### Crystals of four elements: density, formation energy and mean nearest-neighbour distance

Here we compare 11 crystals of four elements by their density, formation energy and mean nearest-neighbour distance. All values come from calculations with PBE in VASP.

| crystal | structure | density (g/cm³) | formation energy (eV/atom) | mean nearest-neighbour distance (Å) |
|---|---|---|---|---|
| Hf2TaC2N | P-3m1 | 13.5 | -1.203 | 2.2657 |
| Nb4ZnPbC2 | P-6m2 | 8.8 | -0.356 | 2.3879 |
| MgZnCd2O4 | Pmmm | 6.5 | -1.390 | 2.2835 |
| HfTi2GeO8 | Pmmm | 6.0 | -2.769 | 1.9603 |
| GeSb2Te2Se2 | I-4m2 | 5.8 | -0.062 | 2.9242 |
| Cd8Te3Se4S | P3m1 | 5.3 | -0.538 | 2.7068 |
| ZnCd2Te2S | Cm | 5.3 | -0.513 | 2.5465 |
| LiAgIBr | R3m | 5.1 | -0.875 | 2.8453 |
| BaTiSO2 | Pmm2 | 4.5 | -2.502 | 2.1946 |
| NaLaSn2O6 | C2/m | 4.5 | -2.027 | 2.0760 |
| Y2VInO7 | Cm | 4.3 | -2.762 | 1.9289 |

The smallest mean nearest-neighbour distance belongs to Y2VInO7 (1.9289 Å), the largest mean nearest-neighbour distance to GeSb2Te2Se2 (2.9242 Å). The mean nearest-neighbour distance and the formation energy tend to rise together: a larger mean nearest-neighbour distance usually comes with a higher formation energy. LiAgIBr runs against this tendency: its mean nearest-neighbour distance is larger than that of Nb4ZnPbC2 (2.8453 Å against 2.3879 Å), yet its formation energy is lower (-0.875 eV/atom against -0.356 eV/atom). These calculations leave open whether every crystal here can be made. Some of them exist only on paper.